Computed maximum zone-centre phonon frequency without LO shift and bulk modulus, crystals of space group P-6m2

Given: the maximum zone-centre phonon frequency without LO shift and bulk modulus of 11 crystals of space group P-6m2, as calculated with PET-OMAD-S in UPET. Only the mean atomic mass is taken from the formula. The calculations do not supply it.

| crystal | mean atomic mass (u) | max. phonon at Γ, no LO shift (cm⁻¹) | bulk modulus (GPa) |
|---|---|---|---|
| Sc2Zn2P2C | 42.1 | 718.7 | 98.30 |
| La2Be3P4 | 47.6 | 702.6 | 59.31 |
| Y5GaN6 | 49.9 | 711.9 | 133.01 |
| Ti4ZnSnN2 | 50.4 | 593.0 | 140.34 |
| ZrMoC2 | 52.8 | 714.3 | 270.62 |
| TaNb4C5 | 61.3 | 641.4 | 262.58 |
| TiWSi2 | 72.0 | 430.8 | 174.80 |
| NiRu2Mo | 89.2 | 245.9 | 273.59 |
| TaNb5As6 | 91.3 | 278.7 | 155.07 |
| HfWN2 | 97.6 | 587.1 | 291.33 |
| NiIrRu2 | 113.3 | 259.4 | 302.61 |

- Crystals with a higher bulk modulus mostly have a higher mean atomic mass.
- Compare ZrMoC2 and TaNb5As6: ZrMoC2 has the higher bulk modulus (270.62 GPa, 155.07 GPa), but the lower mean atomic mass (52.8 u, 91.3 u).
- With almost equal bulk modulus, 270.62 GPa for ZrMoC2 and 273.59 GPa for NiRu2Mo, the two still differ clearly in mean atomic mass, 52.8 u against 89.2 u.